# Results for films with (110) faces: density of states near the Fermi level, mean nearest-neighbour distance, surface energy and work function

Listed below are 6 films with (110) faces together with their density of states near the Fermi level, mean nearest-neighbour distance, surface energy and work function. Each value comes from a calculation with PBE in SIESTA.

| crystal | crystal structure | film | DOS within 0.2 eV of the Fermi level (states/eV per atom) | mean nearest-neighbour distance (Å) | surface energy (J/m²) | work function (eV) |
|---|---|---|---|---|---|---|
| Li(110) | fcc | 9.2 Å | 0.5 | 3.007 | 0.623 | 2.41 |
| TaAl(110) | P4/mmm | 6.0 Å | 0.7 | 2.818 | 2.196 | 3.83 |
| Ru(110) | fcc | 8.1 Å | 1.3 | 2.577 | 2.901 | 3.99 |
| Cu(110) | fcc | 7.6 Å | 0.3 | 2.500 | 1.919 | 4.24 |
| CdTe(110) | rock salt | 12.9 Å | 0.3 | 2.938 | 0.351 | 4.83 |
| IrO2(110) | rutile | 6.3 Å | 0.7 | 1.971 | 1.572 | 5.80 |

In most cases, a larger mean nearest-neighbour distance goes together with a smaller work function. One exception: CdTe(110) has a larger mean nearest-neighbour distance than Ru(110) (2.938 Å against 2.577 Å), while the work function of CdTe(110) is larger (4.83 eV against 3.99 eV). The mean nearest-neighbour distance ranges from 1.971 Å for IrO2(110) to 3.007 Å for Li(110).